# Films that contain selenium compared by ionisation energy, electron affinity and band gap

Below you will find 15 films that contain selenium, each with its ionisation energy, electron affinity and band gap. These numbers were calculated, not measured: the method is PBEsol+D3(BJ), and the program is GPAW. The crystal structures themselves come from an earlier relaxation with r2SCAN, a separate method.

| crystal | crystal structure | film | ionisation energy (eV) | electron affinity (eV) | band gap (eV) |
|---|---|---|---|---|---|
| Cd2TeSe(100) | P4/nmm | 8.3 Å | 4.851 | 3.94 | 0.91 |
| Ag4TeSe(010) | Pc | 8.7 Å | 4.897 | 4.32 | 0.57 |
| MgZnSe2(10-10) | R-3m | 5.5 Å | 5.190 | 4.18 | 1.01 |
| Ga2SeS(100) | Pmn2_1 | 9.3 Å | 5.231 | 4.13 | 1.10 |
| ZnHgTeSe(11-20) | P3m1 | 12.9 Å | 5.314 | 4.62 | 0.69 |
| Cd3Te2Se(010) | Imm2 | 20.2 Å | 5.327 | 4.47 | 0.86 |
| ZnCdSeS(010) | Pmc2_1 | 21.1 Å | 5.638 | 4.48 | 1.16 |
| ZnSe(10-10) | wurtzite | 7.0 Å | 5.768 | 3.87 | 1.90 |
| CdHgSeS(11-20) | P3m1 | 8.5 Å | 5.781 | 4.55 | 1.23 |
| Zn2TeSe(11-20) | P3m1 | 4.2 Å | 5.827 | 3.11 | 2.72 |
| ZnBeCdSe3(11-20) | P3m1 | 5.9 Å | 5.831 | 3.84 | 2.00 |
| Zn3SeS2(11-20) | P3m1 | 5.8 Å | 5.909 | 3.65 | 2.25 |
| CdSe(11-20) | wurtzite | 4.3 Å | 5.926 | 3.59 | 2.34 |
| LiInSe2(010) | Pna2_1 | 12.6 Å | 6.027 | 4.21 | 1.82 |
| MgBeSe2(11-20) | P3m1 | 7.8 Å | 6.038 | 3.03 | 3.01 |

Of all the crystals in the table, ZnHgTeSe(11-20) has the largest electron affinity, 4.62 eV, and MgBeSe2(11-20) has the smallest, 3.03 eV. There is a tendency here: a larger electron affinity usually goes along with a smaller band gap. Here is one case that does not fit: the electron affinity is 4.55 eV for CdHgSeS(11-20) and 3.94 eV for Cd2TeSe(100), while the band gap is 1.23 eV for CdHgSeS(11-20) and 0.91 eV for Cd2TeSe(100), so CdHgSeS(11-20) has the larger band gap of the two.